Below are 17 crystals of three elements with their minimum direct gap, volume per atom, elastic constant C44 and density. I computed every value in VASP at the PBE level.

| crystal | minimum direct gap (eV) | volume per atom (Å³) | C44 (GPa) | density (g/cm³) |
|---|---|---|---|---|
| CsLi3O2 (P-3m1) | 2.1 | 22.43 | 2.2 | 2.3 |
| Ca2HN (P-3m1) | 1.8 | 16.47 | 7.6 | 2.4 |
| YHF2 (P4/mmm) | 4.1 | 20.33 | 8.0 | 2.6 |
| Ag3Br2Cl (P-3m1) | 1.0 | 23.91 | 8.4 | 6.0 |
| LiAgF2 (P3m1) | 1.8 | 13.43 | 8.5 | 4.7 |
| MgHgS2 (R3m) | 0.7 | 24.93 | 15.0 | 4.8 |
| MgCd3S4 (P3m1) | 1.4 | 25.33 | 15.5 | 4.0 |
| Sr3CdF8 (Pm-3m) | 4.8 | 16.02 | 20.6 | 4.6 |
| TlBiTe2 (R-3m) | 0.5 | 36.26 | 23.4 | 7.7 |
| NaNbO3 (R-3) | 4.1 | 13.27 | 25.5 | 4.1 |
| Al3SbP2 (P3m1) | 0.7 | 23.71 | 33.5 | 3.1 |
| ScInO3 (P6_3/mmc) | 2.2 | 13.23 | 61.8 | 5.2 |
| ScGa3O6 (R3) | 3.2 | 10.58 | 69.1 | 5.5 |
| TiSi2C3 (I-4m2) | 0.8 | 11.41 | 72.7 | 3.4 |
| Mg2ZrO4 (spinel) | 4.7 | 11.78 | 85.3 | 4.1 |
| Li2HfN2 (P-3m1) | 2.7 | 10.00 | 109.9 | 7.3 |
| Sc4InN5 (I4/m) | 1.5 | 11.84 | 149.7 | 5.1 |

Of all the crystals here, Sc4InN5 has the highest elastic constant C44 (149.7 GPa) and CsLi3O2 the lowest elastic constant C44 (2.2 GPa). Most crystals with a higher elastic constant C44 come out with a smaller volume per atom. Against this tendency, the volume per atom of TlBiTe2 (36.26 Å³) is larger than that of Ca2HN (16.47 Å³), although TlBiTe2 has a higher elastic constant C44 (23.4 GPa against 7.6 GPa). The 3 crystals that contain scandium have a mean elastic constant C44 of 93.5 GPa, the others one of 31.2 GPa.